# Crystals that contain lead: band gap, effective electron mass and effective hole mass

Calculations with LDA in PySCF supply the band gap, effective electron mass and effective hole mass of 6 crystals that contain lead, and these values make up the table below. The structures on which these results rest had been relaxed with PBEsol beforehand. It should be kept in mind that the mean atomic mass follows from the formula alone and is not a computed result.

| crystal | band gap (eV) | electron mass (mₑ) | hole mass (mₑ) | mean atomic mass (u) |
|---|---|---|---|---|
| ZrTiPb2O6 (P4mm) | 1.7 | 0.8 | 0.5 | 64.9 |
| TlPbI2Br (P2_1/m) | 1.5 | 0.3 | 0.3 | 149.1 |
| CsPbBr3 (cubic perovskite) | 1.5 | 0.2 | 0.1 | 116.0 |
| RbPbI2Br (P4/mmm) | 1.1 | 0.1 | 0.1 | 125.3 |
| TlPbI3 (cubic perovskite) | 1.0 | 0.1 | 0.1 | 158.5 |
| TlPbI2Br (P4/mmm) | 0.9 | 0.1 | 0.1 | 149.1 |

In most cases, the crystals whose band gap is larger are also those whose effective electron mass is larger.